### Table of calculated density of states near the Fermi level and formation energy for crystals of space group P6_3/mmc that contain zinc

For 6 crystals of space group P6_3/mmc that contain zinc, the density of states near the Fermi level and formation energy were calculated with PBE using GPAW. The results are collected in the following table. The mean atomic mass requires no calculation of the crystal, as it is fixed by the chemical formula.

```
crystal  DOS within 0.2 eV of the Fermi level (states/eV per atom)  formation energy (eV/atom)  mean atomic mass (u)
ScZnAu                                                       0.541                      -0.629                 102.4
ZnPd3                                                        1.068                      -0.299                  96.2
TiZnSn                                                       0.795                      -0.101                  77.3
NaZnSn                                                       0.320                      -0.098                  69.0
MnZn3                                                        0.433                      -0.002                  62.8
LiZn3                                                        0.259                      -0.159                  50.8
```

Crystals with a higher density of states near the Fermi level tend to have a higher mean atomic mass as well, although the relation is not strict. Not every pair follows the trend, however. ZnPd3 has a higher density of states near the Fermi level than ScZnAu, with 1.068 states/eV per atom compared with 0.541 states/eV per atom, but its mean atomic mass of 96.2 u is lower than the 102.4 u of ScZnAu. No crystal in the table exceeds the density of states near the Fermi level of ZnPd3, which is 1.068 states/eV per atom, and none falls below that of LiZn3, which is 0.259 states/eV per atom.